### Crystals of space group R3m: maximum zone-centre phonon frequency without LO shift, elastic constant C33, minimum optical phonon frequency and mean nearest-neighbour distance

For 11 crystals of space group R3m, the maximum zone-centre phonon frequency without LO shift, elastic constant C33, minimum optical phonon frequency and mean nearest-neighbour distance below were computed with MACE-MPA-0+D3(BJ) using MACE 0.3.16.

```
crystal      max. phonon at Γ, no LO shift (cm⁻¹)  C33 (GPa)  min. optical phonon at Γ (cm⁻¹)  mean nearest-neighbour distance (Å)
LaYGeI2                                     196.8         65                             53.0                               3.0615
Sb3AsTe4Se2                                 186.0         49                             25.7                               2.9143
As2Te2S                                     238.8         60                             12.6                               2.7344
NbAg3Te3Se                                  256.1         37                             16.8                               2.6177
NbAu3Te3Se                                  241.7         47                             16.5                               2.5955
Cd3Hg2SeS4                                  281.9         84                             16.5                               2.5571
KNbS3                                       373.2         76                             77.7                               2.5145
NbCu3Te3Se                                  286.6         58                             55.0                               2.5022
Y2ScInN4                                    559.1        307                             81.1                               2.3500
Sc2Al2InN5                                  683.2        450                            104.7                               2.1550
ZnGeN2                                      729.2        306                            113.0                               1.8876
```

Of all entries, Sc2Al2InN5 has the highest elastic constant C33, at 450 GPa, while NbAg3Te3Se has the lowest, at 37 GPa. In most pairs of crystals, the one with the higher maximum zone-centre phonon frequency without LO shift also has the higher elastic constant C33.

The trend fails for NbAg3Te3Se against LaYGeI2. With the higher maximum zone-centre phonon frequency without LO shift (256.1 cm⁻¹ against 196.8 cm⁻¹), NbAg3Te3Se has the lower elastic constant C33 (37 GPa against 65 GPa). For NbCu3Te3Se 58 GPa, NbAg3Te3Se 37 GPa, NbAu3Te3Se 47 GPa, where only one element changes down its group, the elastic constant C33 follows no single direction. Averaged over the 3 crystals that contain nitrogen, the elastic constant C33 is 354 GPa, against 60 GPa for the remainder. These calculations do not show whether all of these crystals can be made. Some exist only on paper.